Crystals of space group Cm: calculated Debye temperature and density

The table below lists the calculated Debye temperature and density of 15 crystals of space group Cm. All values were obtained with PET-MAD-S 1.6 in UPET.

```
crystal         elastic Debye temperature (K)  density (g/cm³)
Zn3Cd5Te8                              176.51            5.675
Zn3CdHgPbSe6                           187.84            6.292
GeSn2Sb                                192.66            6.889
Li2HgSiTeSe3                           203.48            4.926
ZnCd4SeS4                              221.98            4.850
TaNb5Bi6                               275.04           11.424
Si3Ge4Sn3                              303.05            4.766
Zn3Al3SbAs2Se3                         307.70            4.543
Al2GaSb2N                              326.07            4.999
Ba2Sn2N3F3                             346.59            6.124
TaNbW2S5O3                             407.77            7.362
Al5GaAs3P3                             426.97            3.334
Al7AsP6                                512.74            2.559
HfTa2Nb3C6                             553.87           10.839
TaNb5N6                                712.85            9.251
```

Among these crystals, TaNb5N6 has the highest Debye temperature at 712.85 K, while Zn3Cd5Te8 has the lowest at 176.51 K. The density does not follow the Debye temperature in any evident way across this set. For the 4 crystals that contain niobium, the mean Debye temperature comes to 487.38 K, against 291.42 K for all others.